## Films with (010) faces: electron affinity, ionisation energy and minimum direct gap

Calculated with revPBE in SIESTA, the electron affinity, ionisation energy and minimum direct gap of 9 films with (010) faces are listed here. The crystal structures were relaxed beforehand with PBE.

| crystal | crystal structure | film | electron affinity (eV) | ionisation energy (eV) | minimum direct gap (eV) |
|---|---|---|---|---|---|
| HfO2(010) | P2_1/c | 7.8 Å | 1.2 | 3.4 | 2.25 |
| Mg2CdO3(010) | Immm | 6.7 Å | 2.9 | 4.7 | 1.90 |
| Ta2O5(010) | Cmmm | 19.7 Å | 4.3 | 5.2 | 1.86 |
| Ga3AsP2(010) | Imm2 | 17.8 Å | 3.9 | 5.0 | 1.46 |
| Cs2CuAgO2(010) | C2/m | 11.8 Å | 0.8 | 2.0 | 1.24 |
| YSc2N3(010) | Immm | 4.7 Å | 2.1 | 2.7 | 0.55 |
| BaAl2Si2(010) | Pnma | 4.3 Å | 2.7 | 3.2 | 0.53 |
| Ti2SiTe6(010) | C2/m | 3.6 Å | 4.4 | 4.9 | 0.48 |
| BaAu2PbO4(010) | C2/m | 7.6 Å | 4.2 | 4.4 | 0.22 |

Of all entries, Ta2O5(010) has the highest ionisation energy (5.2 eV) and Cs2CuAgO2(010) the lowest (2.0 eV). Where the electron affinity is larger, the ionisation energy is mostly higher too. An exception is YSc2N3(010). Its electron affinity, 2.1 eV, is larger than that of HfO2(010), 1.2 eV, but its ionisation energy, 2.7 eV, is lower than the 3.4 eV of HfO2(010).